Table of electron affinity, mean nearest-neighbour distance, minimum direct gap and surface energy: films with (110) faces that contain oxygen

The following table holds 13 films with (110) faces that contain oxygen together with their electron affinity, mean nearest-neighbour distance, minimum direct gap and surface energy, all calculated by me with PBEsol in VASP.

<table>
<tr><th>crystal</th><th>crystal structure</th><th>film</th><th>electron affinity (eV)</th><th>mean nearest-neighbour distance (Å)</th><th>minimum direct gap (eV)</th><th>surface energy (J/m²)</th></tr>
<tr><td>HfSiO4(110)</td><td>I4_1/amd</td><td>9.3 Å</td><td>3.455</td><td>1.718</td><td>4.47</td><td>1.38</td></tr>
<tr><td>ZrSiO4(110)</td><td>I4_1/amd</td><td>4.7 Å</td><td>3.855</td><td>1.731</td><td>4.03</td><td>1.29</td></tr>
<tr><td>SiO2(110)</td><td>rutile</td><td>11.8 Å</td><td>4.105</td><td>1.732</td><td>3.89</td><td>1.35</td></tr>
<tr><td>HfO2(110)</td><td>I4_1/amd</td><td>8.4 Å</td><td>2.477</td><td>1.972</td><td>3.89</td><td>1.77</td></tr>
<tr><td>ZnBe3O4(110)</td><td>Amm2</td><td>3.9 Å</td><td>3.100</td><td>1.575</td><td>3.46</td><td>1.28</td></tr>
<tr><td>HfTiO4(110)</td><td>Pmc2_1</td><td>10.7 Å</td><td>4.272</td><td>1.872</td><td>3.15</td><td>0.52</td></tr>
<tr><td>Mg3ZnO4(110)</td><td>P4/mmm</td><td>4.2 Å</td><td>2.571</td><td>2.100</td><td>2.79</td><td>0.94</td></tr>
<tr><td>NbBO4(110)</td><td>I4_1/amd</td><td>8.8 Å</td><td>5.172</td><td>1.569</td><td>2.73</td><td>1.47</td></tr>
<tr><td>LuVO4(110)</td><td>I4_1/amd</td><td>9.9 Å</td><td>5.034</td><td>1.789</td><td>2.67</td><td>0.87</td></tr>
<tr><td>BaO2(110)</td><td>I4/mmm</td><td>10.7 Å</td><td>0.902</td><td>1.865</td><td>2.30</td><td>0.44</td></tr>
<tr><td>GaAgO2(110)</td><td>I-42d</td><td>3.6 Å</td><td>4.500</td><td>1.928</td><td>1.88</td><td>0.52</td></tr>
<tr><td>NaAgO(110)</td><td>I4/mmm</td><td>13.2 Å</td><td>2.543</td><td>2.133</td><td>1.47</td><td>0.33</td></tr>
<tr><td>CdO(110)</td><td>zinc blende</td><td>10.8 Å</td><td>5.376</td><td>2.151</td><td>0.43</td><td>0.81</td></tr>
</table>

The electron affinity and the minimum direct gap do not appear to be related in any clear way here. The electron affinity ranges from 0.902 eV for BaO2(110) up to 5.376 eV for CdO(110).